For 17 films with (110) faces that contain oxygen, the mean nearest-neighbour distance and surface energy listed here come from calculations with MACE-MPA-0, carried out in MACE.

```
crystal,crystal structure,film,mean nearest-neighbour distance (Å),surface energy (J/m²)
SiO2(110),C222_1,13.0 Å,1.594,1.687
Mg2P2O7(110),C2/m,10.0 Å,1.631,0.456
Si2N2O(110),Cmc2_1,14.1 Å,1.666,1.798
SiGeO4(110),C222_1,10.1 Å,1.668,1.064
ZnBeO2(110),I-42d,6.1 Å,1.680,1.173
TiO2(110),I4_1/amd,6.7 Å,1.866,1.169
NbGaO4(110),C2/m,10.8 Å,1.889,0.647
RuO2(110),rutile,6.3 Å,1.933,1.054
HfSnO4(110),I4_1md,4.8 Å,2.000,1.070
SnO2(110),Pbcn,3.7 Å,2.010,1.039
LiTiO2(110),P4/mmm,8.4 Å,2.010,0.439
CdPdO2(110),Pmna,5.3 Å,2.036,0.958
ZnCdO2(110),P4/mmm,9.1 Å,2.203,0.371
PaSO(110),half-Heusler,10.5 Å,2.323,-1.021
CdO(110),rock salt,8.3 Å,2.330,1.107
BaSrO2(110),P4/mmm,5.4 Å,2.496,0.305
Na2SeO(110),P4/mmm,6.2 Å,2.506,0.357
```

The mean nearest-neighbour distance and the surface energy tend to pull in opposite directions: where the mean nearest-neighbour distance is larger, the surface energy is usually lower. The trend does not always hold. CdO(110) has a larger mean nearest-neighbour distance than Mg2P2O7(110) (2.330 Å against 1.631 Å), yet its surface energy is higher: 1.107 J/m² compared with 0.456 J/m². Averaged over the 3 crystals that contain silicon, the surface energy comes to 1.516 J/m². The remaining crystals average 0.652 J/m².